**Calculated minimum direct gaps of crystals of space group P6_3mc**

We calculated the minimum direct gaps of 14 crystals of space group P6_3mc with PBE0@PBE, using GPAW, and collected the results in the table. Before these calculations, the structures had been relaxed with a different method, PBEsol. Unlike the other columns, the mean atomic mass comes from the chemical formula, not from the calculations.

```
crystal   minimum direct gap (eV)  mean atomic mass (u)
Zn2CdSe3                    2.487                 80.01
ZrC                         1.948                 51.62
MgZn2O3                     3.938                 33.84
ZnO                         3.208                 40.69
ZnS                         4.177                 48.72
Zn2SeS                      3.401                 60.45
AlGa2N3                     4.503                 34.74
SiGeO4                      6.723                 27.45
GeC                         4.885                 42.32
NaTlO                       3.377                 81.12
Zn2CdTe3                    2.449                104.33
Zn2GeO3                     2.973                 41.90
MgS                         5.195                 28.18
ZnTe                        2.962                 96.49
```

Where the minimum direct gap is larger, the mean atomic mass is usually lower. ZnO and ZnS break the rule: ZnS has a larger minimum direct gap (4.177 eV against 3.208 eV) and still a higher mean atomic mass (48.72 u against 40.69 u). A similar minimum direct gap does not mean a similar mean atomic mass. Zn2GeO3 and ZnTe have a minimum direct gap of 2.973 eV and 2.962 eV, but a mean atomic mass of 41.90 u and 96.49 u.